For each of 11 crystals that contain sulfur, the workflow calculated the elastic constant C44, maximum zone-centre phonon frequency without LO shift and effective hole mass with r2SCAN+rVV10, using the unnamed plane-wave code. The results are collected in the following table.

| crystal | structure | C44 (GPa) | max. phonon at Γ, no LO shift (cm⁻¹) | hole mass (mₑ) |
|---|---|---|---|---|
| Sb2Te2S | R3m | 22.9 | 217.7 | 0.60 |
| WS2 | P6_3/mmc | 16.0 | 442.5 | 0.66 |
| W3MoS8 | P-6m2 | 15.9 | 472.6 | 0.71 |
| WMoS4 | P-6m2 | 15.7 | 472.0 | 0.71 |
| WMoSe2S2 | P-6m2 | 15.7 | 428.7 | 0.77 |
| SiSnS4 | P-4m2 | 12.2 | 587.5 | 1.05 |
| PtSnS4 | P-3m1 | 12.2 | 363.3 | 0.98 |
| GaInS2 | P6_3mc | 10.2 | 329.8 | 0.39 |
| TiSiS4 | P-4m2 | 9.9 | 613.0 | 1.08 |
| GaIn3Se3S | P3m1 | 9.6 | 283.5 | 0.26 |
| Al4Se3S | P3m1 | 8.4 | 471.5 | 0.54 |

As a broad tendency, the crystals with a higher maximum zone-centre phonon frequency without LO shift are also the ones with a larger effective hole mass, though not in every case. A counterexample appears with Al4Se3S and PtSnS4: with 471.5 cm⁻¹ against 363.3 cm⁻¹, Al4Se3S has the higher maximum zone-centre phonon frequency without LO shift, and still its effective hole mass is smaller, at 0.54 mₑ compared with 0.98 mₑ.

Another case that does not follow the tendency involves GaInS2 and Sb2Te2S. The maximum zone-centre phonon frequency without LO shift of GaInS2 is higher (329.8 cm⁻¹ against 217.7 cm⁻¹), but its effective hole mass of 0.39 mₑ is smaller than that of Sb2Te2S, which is 0.60 mₑ. The highest maximum zone-centre phonon frequency without LO shift in this set belongs to TiSiS4 (613.0 cm⁻¹), and the lowest maximum zone-centre phonon frequency without LO shift belongs to Sb2Te2S (217.7 cm⁻¹).